A table of minimum direct gaps for crystals of space group R-3c

For this table we took 6 crystals of space group R-3c and ran PBEsol calculations in GPAW to get their minimum direct gaps. Before any of this, the crystal structures had been relaxed with r2SCAN. The mean atomic mass in the table was not a calculated result. It followed directly from the formula.

| crystal | mean atomic mass (u) | minimum direct gap (eV) |
|---|---|---|
| FeBO3 | 23 | 0.622 |
| Ba4PdO6 | 68 | 1.267 |
| MnCO3 | 23 | 2.187 |
| Ga2O3 | 37 | 2.865 |
| InBO3 | 35 | 3.132 |
| CdCO3 | 34 | 3.655 |

Looking down the minimum direct gap column, CdCO3 came out on top with 3.655 eV, while FeBO3 was at the other end with 0.622 eV. Here mean atomic mass did not follow minimum direct gap in either direction in any clear way.